**Calculated values of maximum shift of a host atom and defect formation energy: nickel vacancies**

Listed here are 14 nickel vacancies together with their maximum shift of a host atom and defect formation energy, as calculated in the unnamed plane-wave code at the r2SCAN level.

| crystal | crystal structure | defect | max. shift of a host atom (Å) | defect formation energy (eV) |
|---|---|---|---|---|
| NiBi | NiAs type | Ni vacancy, cell of 31 atoms | 0.038 | 0.040 |
| La2InNi2 | P4/mbm | Ni vacancy, cell of 29 atoms | 0.192 | 0.229 |
| NiPd2RuGe2 | P-4m2 | Ni vacancy, cell of 23 atoms | 0.292 | 0.244 |
| NiSi | Pmmn | Ni vacancy, cell of 31 atoms | 0.049 | 1.009 |
| Co3Ni3P4 | Pmm2 | Ni vacancy (11-fold site), cell of 29 atoms | 0.059 | 1.182 |
| Ni2Si3 | P6_3/mmc | Ni vacancy, cell of 39 atoms | 0.245 | 1.340 |
| Ni2Si | antifluorite | Ni vacancy, cell of 23 atoms | 0.082 | 1.596 |
| Al3Ni | Cmmm | Ni vacancy, cell of 47 atoms | 0.097 | 1.615 |
| ZrNi3 | P6_3/mmc | Ni vacancy, cell of 23 atoms | 0.084 | 1.616 |
| Mg3HfNi8 | R3m | Ni vacancy (site 1 of 4), cell of 35 atoms | 0.086 | 1.784 |
| LiAlNi4Se8 | F-43m | Ni vacancy, cell of 27 atoms | 0.174 | 1.905 |
| TaNi5 | F-43m | Ni vacancy (16-fold site), cell of 23 atoms | 0.023 | 1.963 |
| Co2NiSi6 | I4/mmm | Ni vacancy, cell of 35 atoms | 0.070 | 2.648 |
| Na2NiO2 | Immm | Ni vacancy, cell of 34 atoms | 0.328 | 3.262 |

Within this set, the defect formation energy and the maximum shift of a host atom vary largely independently of each other. In terms of maximum shift of a host atom, the Ni vacancy in Na2NiO2 comes top with 0.328 Å and the Ni vacancy in TaNi5 bottom with 0.023 Å. The defects are neutral, and their energies are for atoms exchanged with the pure elements.